For 9 point defects in crystals that contain vanadium, we worked out the distance to the site's neighbours and change in volume per atom. The method was PBEsol, and the program was VASP. The table shows the values.

| crystal | crystal structure | defect | mean distance to neighbours (Å) | change in volume (%) |
|---|---|---|---|---|
| TaV2 | I4_1/amd | 25% Hf, −1.5% biaxial strain in the (001) plane | 2.566 | 6.0 |
| V3Al3N8 | R3 | 12.5% C | 1.905 | 2.4 |
| V3Si | Pm-3n | Sb-doped, cell of 32 atoms | 2.709 | 2.0 |
| NbVO4 | Imm2 | 6.25% F | 2.131 | 1.6 |
| VAlSe4 | I-4 | Mo-doped, cell of 30 atoms | 2.339 | 1.3 |
| TiVO3 | R3c | Mn-doped, cell of 40 atoms | 2.085 | 0.5 |
| VCu3Se4 | P-43m | 12.5% As | 2.366 | −0.1 |
| ZrV2 | I4_1/amd | 12.5% Ta, +2.4% biaxial strain in the (001) plane | 3.004 | −0.7 |
| TiTa4VC4 | C2/m | 25% Mo | 2.085 | −1.9 |

The largest change in volume per atom belongs to TaV2 with 25% Hf, with 6.0 %. The smallest change in volume per atom belongs to TiTa4VC4 with 25% Mo, with −1.9 %. For these crystals, the change in volume per atom does not follow the distance to the site's neighbours in any clear way.